# Table: net spin moment per atom and formation energy of crystals that contain iron

Listed below are the net spin moment per atom and formation energy of 12 crystals that contain iron, as calculated with PBE in VASP.

| crystal | net moment per atom (μB) | formation energy (eV/atom) |
|---|---|---|
| Lu2Fe12P7 (P-6) | 0.03 | -0.74 |
| Fe2Ru3SiGe2 (Pbam) | 0.00 | -0.17 |
| Y3Ga10Fe (Pmmm) | 0.00 | -0.45 |
| Fe2CoNi5 (Pmmm) | 1.31 | -0.08 |
| Fe3Ni5PdPt3 (Pm) | 1.18 | -0.13 |
| CaFeO2 (Pmmm) | 0.00 | -1.79 |
| Hf2FeCo3 (P6_3/mmc) | 0.51 | -0.36 |
| AlInFe2Co4 (R-3m) | 1.26 | -0.14 |
| ZrFe3Mo3Si6 (Cmm2) | 0.49 | -0.34 |
| Fe6Si3Ge2Sn (P3m1) | 0.56 | -0.20 |
| Fe4Ni (I4/m) | 2.22 | 0.01 |
| MnFe2Pd7Pt2 (Pmm2) | 1.09 | -0.17 |

On the whole, a larger net spin moment per atom tends to come with a higher formation energy. An exception: Hf2FeCo3 has a net spin moment per atom of 0.51 μB and Fe2Ru3SiGe2 one of 0.00 μB, so the net spin moment per atom of Hf2FeCo3 is larger. Even so, the formation energy of Hf2FeCo3 (-0.36 eV/atom) is lower than that of Fe2Ru3SiGe2 (-0.17 eV/atom). The mean net spin moment per atom is 1.57 μB for the 3 crystals that contain nickel and 0.44 μB for all others.